## Data brief: density of states near the Fermi level, volume per atom and density of crystals that contain zinc

This brief records the density of states near the Fermi level, volume per atom and density calculated for 11 crystals that contain zinc. All values came from PBEsol calculations run in GPAW 26.7.0.

| crystal | structure | DOS within 0.2 eV of the Fermi level (states/eV per atom) | volume per atom (Å³) | density (g/cm³) |
|---|---|---|---|---|
| MgZnS2 | P4/mmm | 0.2 | 16.59 | 3.85 |
| ZnAl4Pd | R-3m | 0.3 | 17.14 | 4.52 |
| MnZnTe2 | R-3m | 0.5 | 21.95 | 7.10 |
| ZnPbSeS | P4/mmm | 0.2 | 22.31 | 7.14 |
| V4Zn5 | I4/mmm | 0.7 | 13.39 | 7.31 |
| Zn5In3 | P3m1 | 0.4 | 18.88 | 7.38 |
| Zr6ZnPd | Pm-3 | 1.3 | 19.79 | 7.54 |
| Zn7Mo | Fm-3m | 0.3 | 14.04 | 8.19 |
| Sc2ZnPt | Heusler | 0.6 | 17.52 | 8.30 |
| LuZn | CsCl type | 0.8 | 20.19 | 9.88 |
| Zn3Pt3Sb2 | Pmm2 | 0.4 | 16.89 | 12.60 |

Sorting by the density of states near the Fermi level did not bring the volume per atom into any clear order here. Of all entries, ZnPbSeS gave the largest volume per atom (22.31 Å³) and V4Zn5 the smallest (13.39 Å³).